Calculated values of elastic constant C12, density and maximum zone-centre phonon frequency without LO shift follow for 10 crystals that contain silicon. Method: PET-OMat-S. Program: UPET.

```
crystal,C12 (GPa),density (g/cm³),"max. phonon at Γ, no LO shift (cm⁻¹)"
Mg4SiGeO8 (P3m1),77.73,3.485,911.7
ZnSiAsP (R3m),66.21,3.940,418.4
Ti2VSi5Ge (I4mm),165.81,4.676,320.0
ZrCo2Si6 (P-3m1),115.09,4.709,399.8
MgCo6Si6 (P6/mmm),104.72,5.857,502.5
FeCu3Si4 (R3),131.47,5.989,329.5
VRuSi (half-Heusler),159.06,6.422,274.4
Mn2SiSn (P-6m2),85.14,6.658,356.1
Ru4SiC3 (R3),112.90,8.143,680.4
Co4SiGe3 (R3),112.78,8.283,379.4
```

The maximum zone-centre phonon frequency without LO shift and the density appear unrelated across this table. Co4SiGe3 has the highest density in the table, at 8.283 g/cm³, and Mg4SiGeO8 the lowest, at 3.485 g/cm³.